How crystals of space group P-3m1 that contain phosphorus compare in density and volume per atom

What follows are the calculated density and volume per atom of 13 crystals of space group P-3m1 that contain phosphorus. The method was PET-OMAD-S, and the program was UPET. No calculation was needed for the mean atomic mass. The chemical formula fixes it.

| crystal | density (g/cm³) | mean atomic mass (u) | volume per atom (Å³) |
|---|---|---|---|
| In3AsP2 | 6.3 | 80.22 | 21.08 |
| SnP | 5.0 | 74.84 | 24.68 |
| CaZn2P2 | 4.2 | 46.56 | 18.50 |
| Ba3P2S8 | 3.8 | 56.19 | 24.78 |
| BaCd2P2 | 5.7 | 84.82 | 24.75 |
| MgBe2P2 | 2.5 | 20.86 | 14.09 |
| BaMg2P2 | 3.4 | 49.58 | 24.55 |
| CaBe2P2 | 2.6 | 24.01 | 15.61 |
| SrCaCu2P2 | 4.6 | 52.79 | 18.91 |
| CaCd2P2 | 5.0 | 65.37 | 21.65 |
| SrCd2P2 | 5.4 | 74.88 | 23.12 |
| In6Sb5P | 7.0 | 110.72 | 26.16 |
| AlIn2P3 | 5.1 | 58.26 | 18.81 |

At the top of the volume per atom scale sits In6Sb5P, with 26.16 Å³. At the bottom sits MgBe2P2, with 14.09 Å³. As a rule, the volume per atom is larger where the mean atomic mass is higher. The tendency does not hold for In3AsP2 and Ba3P2S8. Of the two, In3AsP2 has the higher mean atomic mass, at 80.22 u compared with 56.19 u. But its volume per atom of 21.08 Å³ is smaller than the 24.78 Å³ of Ba3P2S8. AlIn2P3 and BaMg2P2 also go against the trend. AlIn2P3 has the higher mean atomic mass, at 58.26 u against 49.58 u. Yet its volume per atom of 18.81 Å³ is smaller than the 24.55 Å³ of BaMg2P2. Moving one element down its group yields the series CaCd2P2 21.65 Å³, SrCd2P2 23.12 Å³, BaCd2P2 24.75 Å³. The volume per atom goes up every time.